Below are effective electron mass, mean nearest-neighbour distance and band gap of 9 crystals that contain caesium. All values come from PBE+D3(BJ) calculations run in VASP.

| crystal | structure | electron mass (mₑ) | mean nearest-neighbour distance (Å) | band gap (eV) |
|---|---|---|---|---|
| CsMgF3 | cubic perovskite | 0.440 | 2.2803 | 6.87 |
| Cs2Na2Br2O | I4/mmm | 0.396 | 2.5603 | 0.97 |
| Cs2NaAlCl6 | Fm-3m | 0.438 | 2.6483 | 4.11 |
| Cs2SiTe4 | P-1 | 0.698 | 2.8784 | 1.22 |
| CsMgBr3 | P6_3/mmc | 0.307 | 2.8976 | 4.19 |
| Cs2SnPbBr3Cl3 | Pm | 0.203 | 3.0072 | 1.24 |
| CsCdBr3 | P6_3/mmc | 0.329 | 3.0094 | 2.87 |
| CsPbCl3 | cubic perovskite | 0.270 | 3.0634 | 2.05 |
| CsPbICl2 | P4/mmm | 0.178 | 3.1354 | 1.50 |

Where the effective electron mass is larger, the mean nearest-neighbour distance is smaller in most cases. The comparison between Cs2SiTe4 and Cs2Na2Br2O breaks the pattern. The effective electron mass is 0.698 mₑ for Cs2SiTe4 and 0.396 mₑ for Cs2Na2Br2O, but the mean nearest-neighbour distance of Cs2SiTe4, 2.8784 Å, is larger than the 2.5603 Å found for Cs2Na2Br2O. The mean nearest-neighbour distance is largest for CsPbICl2 and smallest for CsMgF3, at 3.1354 Å and 2.2803 Å. Measured band gaps are usually larger than those calculated with PBE+D3(BJ).